Table: volume per atom and density of crystals of space group P6/mmm

For 19 crystals of space group P6/mmm, we calculated the volume per atom and density with PBE, using the unnamed code. The results are collected in the following table. No calculation is involved in the mean atomic mass. It is fixed by the formula. Densities from PBE are usually slightly too low, because the volumes it gives are slightly larger than measured.

<table>
<tr><th>crystal</th><th>volume per atom (Å³)</th><th>mean atomic mass (u)</th><th>density (g/cm³)</th></tr>
<tr><td>Rb2H3</td><td>35.62</td><td>35</td><td>1.62</td></tr>
<tr><td>BC7</td><td>12.10</td><td>12</td><td>1.63</td></tr>
<tr><td>GaS3</td><td>31.92</td><td>41</td><td>2.16</td></tr>
<tr><td>Be3Bi</td><td>28.68</td><td>59</td><td>3.42</td></tr>
<tr><td>Si6Ge</td><td>16.70</td><td>34</td><td>3.42</td></tr>
<tr><td>ZrSi7</td><td>15.38</td><td>36</td><td>3.88</td></tr>
<tr><td>B2SbN</td><td>15.77</td><td>39</td><td>4.14</td></tr>
<tr><td>FeSi</td><td>13.01</td><td>42</td><td>5.36</td></tr>
<tr><td>Ga2H</td><td>14.38</td><td>47</td><td>5.40</td></tr>
<tr><td>Ga2O</td><td>15.49</td><td>52</td><td>5.55</td></tr>
<tr><td>ZnCd2S</td><td>21.15</td><td>81</td><td>6.33</td></tr>
<tr><td>Be3Bi2</td><td>23.25</td><td>89</td><td>6.36</td></tr>
<tr><td>Zr2C</td><td>16.41</td><td>65</td><td>6.56</td></tr>
<tr><td>SnTe</td><td>30.58</td><td>123</td><td>6.69</td></tr>
<tr><td>HfB3N</td><td>10.15</td><td>45</td><td>7.36</td></tr>
<tr><td>Ta3S5</td><td>19.36</td><td>88</td><td>7.54</td></tr>
<tr><td>RhGe2</td><td>16.33</td><td>83</td><td>8.41</td></tr>
<tr><td>Pd2S</td><td>16.02</td><td>82</td><td>8.46</td></tr>
<tr><td>RhRe</td><td>17.64</td><td>145</td><td>13.61</td></tr>
</table>

Crystals with a higher density mostly have a higher mean atomic mass as well. An exception: HfB3N has a density of 7.36 g/cm³ and ZnCd2S one of 6.33 g/cm³, so the density of HfB3N is higher. Even so, the mean atomic mass of HfB3N (45 u) is lower than that of ZnCd2S (81 u).

More room per atom makes ZnCd2S the less dense of the two. Its volume per atom is 21.15 Å³, while that of HfB3N is 10.15 Å³, and this more than offsets the heavier atoms of ZnCd2S. Compare Pd2S with SnTe as well: with 8.46 g/cm³ against 6.69 g/cm³, Pd2S has the higher density, but with 82 u against 123 u, its mean atomic mass is lower. For SnTe the atoms are heavier than for Pd2S, yet the density is lower. The volume per atom explains this: 30.58 Å³ for SnTe against 16.02 Å³ for Pd2S. Density is mass over volume per atom, so the larger volume wins. Zr2C has a density of 6.56 g/cm³ and SnTe one of 6.69 g/cm³, nearly the same. The mean atomic mass, however, comes out as 65 u for Zr2C and 123 u for SnTe. The highest density in the table belongs to RhRe, with 13.61 g/cm³, and the lowest to Rb2H3, with 1.62 g/cm³.